The following table contains calculated lattice parameter a and effective hole mass for 10 crystals of space group P3m1 that contain selenium. All calculations used r2SCAN+D3(BJ) and were run in VASP.

```json
[
  {"crystal": "Ga2In2TeSe3", "a (Å)": 3.967, "hole mass (mₑ)": 0.22},
  {"crystal": "Ga4TeSe2S", "a (Å)": 3.798, "hole mass (mₑ)": 0.27},
  {"crystal": "Al2Ga6TeSe7", "a (Å)": 3.792, "hole mass (mₑ)": 0.28},
  {"crystal": "ZrHfSnSe6", "a (Å)": 3.786, "hole mass (mₑ)": 0.30},
  {"crystal": "Al4TeSe2S", "a (Å)": 3.780, "hole mass (mₑ)": 0.32},
  {"crystal": "Ga2In2Se3S", "a (Å)": 3.839, "hole mass (mₑ)": 0.37},
  {"crystal": "Al2TeSe", "a (Å)": 3.913, "hole mass (mₑ)": 0.44},
  {"crystal": "Sn4SeS7", "a (Å)": 3.680, "hole mass (mₑ)": 0.56},
  {"crystal": "ZrSnSe3S", "a (Å)": 3.775, "hole mass (mₑ)": 0.97},
  {"crystal": "Pt2SnSe3S3", "a (Å)": 3.664, "hole mass (mₑ)": 1.18}
]
```

Ga2In2TeSe3 shows the largest lattice parameter a of all entries, 3.967 Å. At the other end of the range lies Pt2SnSe3S3, with 3.664 Å. Crystals with a larger lattice parameter a generally have a smaller effective hole mass, although the trend is not without exceptions. The trend does not hold for Al2TeSe and Al2Ga6TeSe7. The lattice parameter a is larger for Al2TeSe (3.913 Å) than for Al2Ga6TeSe7 (3.792 Å), but the effective hole mass of Al2TeSe, 0.44 mₑ, is larger than the 0.28 mₑ of Al2Ga6TeSe7. Taking the 4 entries that contain tin separately, we obtain a mean lattice parameter a of 3.726 Å, against 3.848 Å for the rest of the table. With a lattice parameter a of 3.786 Å for ZrHfSnSe6 and 3.775 Å for ZrSnSe3S, the two crystals are almost equal in this respect, but the effective hole mass is 0.30 mₑ for ZrHfSnSe6 and 0.97 mₑ for ZrSnSe3S.